Below are lattice parameter a, elastic constant C12 and elastic constant C44 of 6 crystals with the bcc structure. They come from r2SCAN calculations run in the unnamed plane-wave code.

| crystal | a (Å) | C12 (GPa) | C44 (GPa) |
|---|---|---|---|
| Na | 4.223 | 7.23 | 6.4 |
| Li | 3.478 | 12.53 | 10.8 |
| Ti | 3.253 | 82.42 | 5.6 |
| Ag | 3.265 | 104.13 | 56.2 |
| Cr | 2.829 | 147.59 | 111.9 |
| Cu | 2.842 | 164.40 | 113.2 |

Sorting by the elastic constant C12 roughly sorts the crystals by the elastic constant C44 as well, in the same direction. One exception involves Ti and Na. Of the two, Ti has the higher elastic constant C12, 82.42 GPa to 7.23 GPa. Its elastic constant C44, at 5.6 GPa, is lower than the 6.4 GPa of Na.